Calculated effective electron mass and band gap in crystals of four elements

Here 6 crystals of four elements are listed with effective electron mass and band gap. These values were calculated in GPAW with WC. The crystal structures had been relaxed beforehand with r2SCAN.

| crystal | structure | electron mass (mₑ) | band gap (eV) |
|---|---|---|---|
| TiSi2SnO8 | P3m1 | 1.012 | 3.5 |
| TiSiSn2O8 | P3m1 | 0.731 | 3.0 |
| Cs2SnI3Br3 | R3m | 0.279 | 0.6 |
| AlGa3Cd2S8 | C2 | 0.219 | 2.2 |
| NaIn2AgSe4 | I-4 | 0.100 | 0.6 |
| MgSnAsP | I2_12_12_1 | 0.083 | 0.8 |

A larger band gap mostly goes with a larger effective electron mass. This is a tendency, not a strict rule. One exception is MgSnAsP. Its band gap of 0.8 eV exceeds the 0.6 eV of Cs2SnI3Br3. Its effective electron mass, 0.083 mₑ, is nevertheless smaller than the 0.279 mₑ of Cs2SnI3Br3.